**Maximum gap near the Fermi level, distance to the site's neighbours and change in volume per atom in a set of point defects in crystals that contain titanium**

For 8 point defects in crystals that contain titanium, the maximum gap near the Fermi level, distance to the site's neighbours and change in volume per atom were obtained from r2SCAN calculations carried out with VASP, and the results are collected in the following table.

| crystal | crystal structure | defect | max. gap near the Fermi level (eV) | mean distance to neighbours (Å) | change in volume (%) |
|---|---|---|---|---|---|
| LaTiNO2 | I2_12_12_1 | 12.5% Cl | 1.6 | 2.343 | 6.58 |
| Y2Ti2O7 | Fd-3m | S-doped, cell of 44 atoms | 3.4 | 2.501 | 5.42 |
| Ba2TiSnO6 | Fm-3m | 4.17% P | 1.5 | 2.304 | 4.06 |
| MgTiO3 | R-3 | 16.7% N | 1.6 | 2.112 | 2.63 |
| HfTiO4 | I4_1md | Nb-doped, cell of 36 atoms | 2.7 | 2.005 | 1.17 |
| TiSi2GeO8 | Immm | F-doped, cell of 36 atoms | 2.1 | 2.029 | 0.77 |
| Mg3Ti2O7 | Cmc2_1 | 12.5% V | 1.6 | 1.939 | -0.40 |
| Sc2Ti2O7 | C2/m | 25% Mg | 3.9 | 2.139 | -0.71 |

The extremes of the distance to the site's neighbours in this set are S-doped Y2Ti2O7, at 2.501 Å, and Mg3Ti2O7 with 12.5% V, at 1.939 Å, the former being the largest and the latter the smallest. A larger change in volume per atom is usually accompanied by a larger distance to the site's neighbours in this table. An exception is Nb-doped HfTiO4 compared with Sc2Ti2O7 with 25% Mg. Its change in volume per atom is larger: 1.17 % versus -0.71 %. Its distance to the site's neighbours is smaller: 2.005 Å versus 2.139 Å.